This table gives the Fermi velocities of 11 crystals of space group P4/mmm. The figures were calculated, using r2SCAN within the unnamed code. Before these calculations, the structures were relaxed using PBEsol, which is not the method used for the values here. The mean atomic mass in the table is not a calculated result. It follows directly from the chemical formula.

| crystal | mean atomic mass (u) | mean Fermi velocity (×10⁵ m/s) |
|---|---|---|
| FeCo3 | 58.2 | 4.31 |
| TiZn2Ge | 62.8 | 6.59 |
| Fe2CoPd | 69.3 | 5.81 |
| ZrZn2Ge | 73.7 | 8.12 |
| MnAl2Ir | 75.3 | 5.08 |
| Al2CoIr | 76.3 | 6.73 |
| CoMo | 77.4 | 6.10 |
| NiPd | 82.6 | 3.30 |
| In2CoNi | 86.8 | 6.12 |
| HfZn2Ge | 95.5 | 7.87 |
| FeNiAu2 | 127.1 | 3.06 |

The Fermi velocity and the mean atomic mass show no obvious connection across these crystals. Of the crystals in the table, 3 contain germanium. Their Fermi velocity averages 7.53 ×10⁵ m/s, against 5.06 ×10⁵ m/s for the others.

For the Fermi velocity, the extremes are ZrZn2Ge (8.12 ×10⁵ m/s) and FeNiAu2 (3.06 ×10⁵ m/s), the former being the highest and the latter the lowest. Consider TiZn2Ge 6.59 ×10⁵ m/s, ZrZn2Ge 8.12 ×10⁵ m/s, HfZn2Ge 7.87 ×10⁵ m/s. A single element moves down its group here, yet the Fermi velocity follows no steady trend.